### Computed volume per atom, formation energy and net spin moment per atom for crystals of space group P4/mmm

Below are 7 crystals of space group P4/mmm. The columns give their volume per atom, formation energy and net spin moment per atom. These values come from r2SCAN calculations in GPAW. The column for mean atomic mass needs no calculation. It follows directly from the formula.

| crystal | volume per atom (Å³) | formation energy (eV/atom) | net moment per atom (μB) | mean atomic mass (u) |
|---|---|---|---|---|
| Mn2TeSe | 22.39 | -0.6417 | 0.0 | 79.11 |
| Al6CoPtIr4 | 13.36 | -0.9352 | 0.0 | 98.73 |
| CaNiO2 | 11.35 | -2.0579 | 0.1 | 32.69 |
| HfVO4 | 9.87 | -2.9342 | 0.2 | 48.90 |
| MnIn2 | 22.48 | -0.0485 | 1.1 | 94.86 |
| Mn2Ni5Pt | 11.94 | -0.2622 | 1.4 | 74.80 |
| Fe4Co5Ni | 11.34 | -0.1605 | 2.1 | 57.67 |

- Crystals with a higher mean atomic mass mostly have a larger volume per atom as well. This is a tendency, not a strict rule.
- An exception: Al6CoPtIr4 has a mean atomic mass of 98.73 u, above the 79.11 u of Mn2TeSe. Its volume per atom, 13.36 Å³, is smaller than the 22.39 Å³ of Mn2TeSe.
- Among the crystals here, 3 contain manganese. For these, the volume per atom averages 18.94 Å³. For all others it averages 11.48 Å³.